# Calculated entropy at 298 K, minimum direct gap, lattice parameter a and Debye temperature of crystals of space group P4_2/mnm

We calculated the entropy at 298 K, minimum direct gap, lattice parameter a and Debye temperature of 6 crystals of space group P4_2/mnm with r2SCAN, using VASP. The values are collected below.

```
crystal  entropy at 298 K (J/(K·mol of atoms))  minimum direct gap (eV)  a (Å)  elastic Debye temperature (K)
BeO                                       7.24                    8.078   4.61                        1180.43
GaN                                      16.38                    2.310   5.48                         568.53
GaP                                      26.19                    1.650   6.65                         392.77
AlN                                       9.99                    4.537   5.28                         878.35
InP                                      32.28                    1.176   7.20                         256.07
Ge                                       32.05                    1.197   5.58                         319.45
```

Sorted by Debye temperature, the crystals stand in exactly the reverse order of the one by entropy at 298 K. Across the table the entropy at 298 K ranges from 7.24 J/(K·mol of atoms) for BeO to 32.28 J/(K·mol of atoms) for InP.